# Calculated lattice parameter c and volume per atom for crystals of space group P3m1

Here we turn to 7 crystals of space group P3m1. Their lattice parameter c and volume per atom, as calculated with vdW-DF-cx in Quantum ESPRESSO, are listed in the table that follows.

```
crystal,c (Å),volume per atom (Å³)
AlWN2,5.795,11.087
TaWN2,6.212,12.275
WMoN2,6.352,11.590
RuWN2,6.436,11.222
HgZnTe2,7.378,31.534
HgCdTe2,7.582,35.006
HgPbTe2,8.814,40.171
```

The lattice parameter c is largest for HgPbTe2, where it reaches 8.814 Å, and smallest for AlWN2, where it comes to 5.795 Å. On the whole, crystals with a larger volume per atom also tend to have a larger lattice parameter c, although the trend is not without exceptions.

The tendency does not hold for TaWN2 and RuWN2. With a larger volume per atom (12.275 Å³ against 11.222 Å³), TaWN2 still has a smaller lattice parameter c (6.212 Å against 6.436 Å). Splitting the table into the 3 crystals that contain tellurium and those that do not, we find mean values of the lattice parameter c of 7.925 Å and 6.199 Å respectively.